The table below lists the mean nearest-neighbour distance and Debye temperature of 7 crystals that contain zinc, which I calculated with PET-OMAD-S in UPET.

| crystal | structure | mean nearest-neighbour distance (Å) | elastic Debye temperature (K) |
|---|---|---|---|
| Zn3HgSe2S2 | P3m1 | 2.398 | 245.00 |
| Zn4TeSe2S | Cm | 2.400 | 269.72 |
| K6ZnCdH10 | I-42m | 2.156 | 295.44 |
| ZnHg3Se4 | P-43m | 2.530 | 167.85 |
| ZnSnAs2 | Amm2 | 2.494 | 249.45 |
| Zn4Cd2Hg2P4Br3Cl | Fmm2 | 2.418 | 191.39 |
| ZnS | zinc blende | 2.320 | 349.30 |

In terms of mean nearest-neighbour distance, ZnHg3Se4 was at the top with 2.530 Å and K6ZnCdH10 at the bottom with 2.156 Å. The Debye temperature and the mean nearest-neighbour distance tended to move in opposite directions: where the Debye temperature was higher, the mean nearest-neighbour distance was mostly smaller. Zn4TeSe2S and Zn3HgSe2S2 did not fit this. The Debye temperature of Zn4TeSe2S was higher (269.72 K against 245.00 K), but its mean nearest-neighbour distance was larger, 2.400 Å against 2.398 Å.